Distance to the site's neighbours, change in volume per atom and substitution energy across molybdenum-doped crystals

Here are 10 molybdenum-doped crystals with their distance to the site's neighbours, change in volume per atom and substitution energy. These values come from PET-MAD-S 1.6 calculations run in UPET.

```
crystal    crystal structure                      defect  mean distance to neighbours (Å)  change in volume (%)  substitution energy (eV)
TiAl2               I4_1/amd  Mo-doped, cell of 24 atoms                           2.8092                 -0.87                     0.605
V3Ni                   Pm-3n  Mo-doped, cell of 32 atoms                           2.7199                  0.70                     0.170
WSiGe                   I4mm  Mo-doped, cell of 27 atoms                           2.6566                 -0.06                    -0.576
Ti3Se4                P6_3/m  Mo-doped, cell of 28 atoms                           2.5993                 -0.99                     2.148
TaNbC2                    Cm  Mo-doped, cell of 24 atoms                           2.2414                 -0.71                     1.514
TaNb2C3                P-3m1  Mo-doped, cell of 24 atoms                           2.2290                 -0.88                     1.539
Ta2NbSiC2               I4mm  Mo-doped, cell of 30 atoms                           2.1894                 -0.60                     0.952
NbN                NiAs type  Mo-doped, cell of 36 atoms                           2.1881                 -0.36                     2.127
TiN                rock salt  Mo-doped, cell of 32 atoms                           2.1578                  0.15                     3.186
Li2NbBiO6                 R3  Mo-doped, cell of 40 atoms                           1.9489                 -1.07                    -5.728
```

There is no clear trend linking distance to the site's neighbours and change in volume per atom among the entries here. The distance to the site's neighbours hardly separates Mo-doped Ta2NbSiC2 (2.1894 Å) from Mo-doped TiN (2.1578 Å), but the change in volume per atom does: -0.60 % for the first and 0.15 % for the second. If you take the 5 entries that contain niobium, their change in volume per atom averages -0.72 %. For the others the average is -0.21 %. The change in volume per atom ranges from -1.07 % for Mo-doped Li2NbBiO6 up to 0.70 % for Mo-doped V3Ni. The defects are neutral, and their energies are for atoms exchanged with the pure elements.